For 9 crystals that contain phosphorus I calculated the volume per atom, maximum atomic spin moment and Fermi velocity with PBEsol, running the calculations in VASP 6.6.1. The table lists the results.

| crystal | structure | volume per atom (Å³) | max. spin moment of an atom (μB) | mean Fermi velocity (×10⁵ m/s) |
|---|---|---|---|---|
| MnNi2P | Heusler | 11.002 | 3.32 | 3.9 |
| MnPtP | half-Heusler | 16.074 | 3.67 | 5.3 |
| ErP2 | P6/mmm | 17.740 | 2.42 | 1.5 |
| Mn2PI | P3m1 | 22.731 | 3.90 | 2.2 |
| CeP | rock salt | 23.288 | 0.32 | 1.4 |
| MoP | zinc blende | 19.260 | 0.71 | 2.6 |
| MnCrBiP | P3m1 | 16.636 | 2.45 | 2.8 |
| KTiPI | R3m | 25.908 | 0.78 | 1.1 |
| MnCrSbP | P3m1 | 15.628 | 2.35 | 2.6 |

The Fermi velocity is highest for MnPtP, at 5.3 ×10⁵ m/s, and lowest for KTiPI, at 1.1 ×10⁵ m/s. Most crystals with a larger volume per atom come out with a lower Fermi velocity. MnCrBiP has a larger volume per atom than MnCrSbP (16.636 Å³ against 15.628 Å³), yet its Fermi velocity is higher (2.8 ×10⁵ m/s against 2.6 ×10⁵ m/s). The mean Fermi velocity comes to 3.4 ×10⁵ m/s over the 5 crystals that contain manganese, and to 1.6 ×10⁵ m/s over all others.